Computed minimum direct gap and elastic constant C11 for a set of crystals of space group P-3m1

The following table holds results for 10 crystals of space group P-3m1, namely their minimum direct gap and elastic constant C11. These were computed with PBE+D3(BJ) in GPAW 26.7.0. The mean atomic mass follows from the formula of each crystal, so it is known before any calculation is run.

| crystal | minimum direct gap (eV) | C11 (GPa) | mean atomic mass (u) |
|---|---|---|---|
| HfSnS4 | 1.6 | 137.2 | 71 |
| Sb2S3 | 0.3 | 90.7 | 68 |
| PtSn2S6 | 1.5 | 152.0 | 69 |
| Al2S3 | 1.8 | 166.3 | 30 |
| TiSnS4 | 0.5 | 140.7 | 49 |
| GaInSeS | 0.6 | 80.4 | 74 |
| In2S3 | 1.1 | 111.8 | 65 |
| ZrSnS4 | 1.5 | 134.2 | 56 |
| ZrSeS | 1.1 | 119.0 | 67 |
| Hf2Se3S | 1.2 | 125.9 | 104 |

As a general tendency, the minimum direct gap and the elastic constant C11 rise together: crystals whose minimum direct gap is larger usually have a higher elastic constant C11. TiSnS4 and Hf2Se3S are one counterexample. The minimum direct gap of Hf2Se3S (1.2 eV) is larger than that of TiSnS4 (0.5 eV), but the elastic constant C11 of Hf2Se3S (125.9 GPa) is lower than that of TiSnS4 (140.7 GPa). If only the 4 crystals that contain tin are considered, the mean elastic constant C11 is 141.0 GPa. The remaining crystals give a mean of 115.7 GPa.